### Densities of states near the Fermi level of crystals that contain platinum

Listed are 13 crystals that contain platinum with their densities of states near the Fermi level, as calculated with optB86b-vdW in VASP. Structural relaxation preceded these calculations and was done with PBE. The mean atomic mass is not a calculated result but follows from the formula.

```
crystal             DOS within 0.2 eV of the Fermi level (states/eV per atom)  mean atomic mass (u)
TiPtSi2 (Pmc2_1)                                                         0.60                    75
Al2CoPt (P4/mmm)                                                         0.36                    77
Ni2Pt2Si3Ge (P4mm)                                                       0.28                    83
PtIrRu3Si5 (P4mm)                                                        0.38                    83
Co4PtGe (P-6m2)                                                          1.26                    84
V3Pt (Pm-3n)                                                             1.40                    87
CoPtSiGe (P2_1)                                                          0.55                    89
Al3Pt2 (P-3m1)                                                           0.18                    94
FeNiPdPt (Pmmm)                                                          0.92                   104
PtIrSi2 (P2_1/m)                                                         0.14                   111
Pt4Si3Ge (Pm)                                                            0.25                   117
CuPtSn2 (Pnnm)                                                           0.39                   124
CuPt (R-3m)                                                              0.43                   129
```

Of the crystals listed, V3Pt has the highest density of states near the Fermi level (1.40 states/eV per atom) and PtIrSi2 the lowest density of states near the Fermi level (0.14 states/eV per atom). There is no evident relation between the mean atomic mass and the density of states near the Fermi level among the crystals listed.